Calculated volume per atom and maximum zone-centre phonon frequency without LO shift of crystals that contain oxygen

Listed below are 14 crystals that contain oxygen with their volume per atom and maximum zone-centre phonon frequency without LO shift. All values were calculated with SevenNet-0+D3(BJ) in SevenNet.

| crystal | structure | volume per atom (Å³) | max. phonon at Γ, no LO shift (cm⁻¹) |
|---|---|---|---|
| LaScBi2O6 | R3 | 15.40 | 562 |
| LuYO3 | R-3c | 13.83 | 646 |
| LaSc3O6 | Imm2 | 12.51 | 682 |
| ScGaCu2O4 | P-3m1 | 11.92 | 723 |
| Sr2NiSeO6 | I4/m | 11.75 | 726 |
| HfCd2SnO6 | C2/m | 12.62 | 733 |
| ZrCuTeO6 | P4_2nm | 11.93 | 734 |
| Sr2ZrSnO6 | Amm2 | 14.15 | 761 |
| ZnBe2Cd3O6 | P1 | 11.97 | 776 |
| TaPb2BiO6 | Amm2 | 16.93 | 784 |
| CaHf2PbO6 | Imm2 | 13.37 | 790 |
| SrCaHf2O6 | P4/mmm | 13.80 | 818 |
| ZrTa2CdO8 | Cm | 13.13 | 915 |
| AlInSi2O7 | C2/m | 10.85 | 1106 |

In this table, the maximum zone-centre phonon frequency without LO shift does not follow the volume per atom in any clear way. Of all crystals listed, TaPb2BiO6 has the largest volume per atom, at 16.93 Å³, and AlInSi2O7 the smallest, at 10.85 Å³. Whether all of these crystals can actually be made is not shown by such calculations, and some exist only on paper.